On the band gaps of crystals that contain zinc

The table below lists the band gaps of 11 crystals that contain zinc, which I calculated with WC in Quantum ESPRESSO. I should add that the structures themselves were relaxed earlier with r2SCAN, not with the method used for these values. The mean atomic mass is taken from the formula, so it is not a calculated result like the rest of the table.

```
crystal	mean atomic mass (u)	band gap (eV)
Zn4Hg2TeSe5 (P3m1)	98.76	0.000
ZnTe (NiAs type)	96.49	0.000
MgZn5Te6 (P-31m)	93.07	0.000
ZnCuTeS (R3m)	72.15	0.000
ZnCd2WN4 (Pc)	66.26	1.352
ZnCdO2 (Cm)	52.45	0.000
ZnWO4 (P2/c)	52.20	2.873
ZnGeO3 (R-3)	37.20	2.409
Zn2Al3InO8 (R-3m)	32.47	2.705
V2ZnO6 (C2/m)	29.25	2.190
MgZnCo2F10 (C2)	28.40	0.283
```

ZnCdO2 and ZnWO4 have nearly the same mean atomic mass (52.45 u and 52.20 u), but their band gap differs clearly: 0.000 eV against 2.873 eV. As a rough rule, the higher the mean atomic mass, the smaller the band gap, with some exceptions. Not every pair fits. For ZnWO4 and MgZnCo2F10 the mean atomic mass is 52.20 u and 28.40 u, the band gap 2.873 eV and 0.283 eV, so ZnWO4 has the larger band gap in spite of its higher mean atomic mass.